## A survey of crystals that contain niobium by calculated formation energy, Young's modulus and transverse speed of sound

For 13 crystals that contain niobium, the formation energy, Young's modulus and transverse speed of sound listed here were calculated with HSE06, using the unnamed plane-wave code.

| crystal | structure | formation energy (eV/atom) | Young's modulus (GPa) | transverse speed of sound (km/s) |
|---|---|---|---|---|
| TiNbMo2 | F-43m | −0.02 | 141 | 2.43 |
| TaNb5 | F-43m | 0.09 | 145 | 2.33 |
| NbVN2 | P3m1 | −0.82 | 165 | 3.10 |
| NbAl5Pt2 | I4/mmm | −0.75 | 181 | 2.89 |
| TaNb2Mo3 | P4/mmm | −0.16 | 182 | 2.45 |
| Nb2Ru | I4/mmm | −0.32 | 195 | 2.71 |
| TiNbAl2 | P4/mmm | −0.43 | 204 | 4.04 |
| NbAl5Ni4 | P4/mmm | −0.67 | 209 | 3.65 |
| NbAl5Ni2 | I4/mmm | −0.60 | 238 | 4.33 |
| NbO2 | I4_1/amd | −2.55 | 277 | 4.26 |
| NbGe2 | P6_222 | −0.41 | 297 | 3.88 |
| Nb2NiSi2 | Immm | −0.83 | 344 | 4.42 |
| Nb2VC3 | P-3m1 | −0.61 | 543 | 5.49 |

A higher transverse speed of sound is, for the most part, accompanied by a lower formation energy. An exception appears with TiNbAl2 and NbAl5Pt2. Although TiNbAl2 has the higher transverse speed of sound (4.04 km/s against 2.89 km/s), its formation energy of −0.43 eV/atom is higher than the −0.75 eV/atom of NbAl5Pt2.